Crystals of two elements, calculated Poisson's ratio, longitudinal speed of sound and shear modulus

Below are Poisson's ratio, longitudinal speed of sound and shear modulus of 9 crystals of two elements, all computed with PET-OMAD-S in UPET.

| crystal | Poisson's ratio | longitudinal speed of sound (km/s) | shear modulus (GPa) |
|---|---|---|---|
| FeSi (P2_13) | 0.250 | 7.666 | 128.1 |
| PtP2 (Pa-3) | 0.258 | 5.726 | 98.8 |
| AlAs (Pa-3) | 0.259 | 5.404 | 38.3 |
| TaC (zinc blende) | 0.361 | 5.336 | 72.0 |
| Sn3N4 (P6_3) | 0.355 | 5.155 | 35.3 |
| TiTa (Cmmm) | 0.442 | 3.724 | 16.1 |
| BaCl2 (fluorite) | 0.374 | 3.457 | 8.8 |
| Sr2Ca (C2/c) | 0.278 | 3.018 | 7.0 |
| Li2Cd5 (P4/mbm) | 0.373 | 2.935 | 12.0 |

By and large, the crystals with the higher longitudinal speed of sound are also those with the higher shear modulus. Against this tendency, the longitudinal speed of sound of AlAs exceeds that of TaC (5.404 km/s against 5.336 km/s), while its shear modulus is lower: 38.3 GPa against 72.0 GPa. The longitudinal speed of sound is highest for FeSi, at 7.666 km/s, and lowest for Li2Cd5, at 2.935 km/s.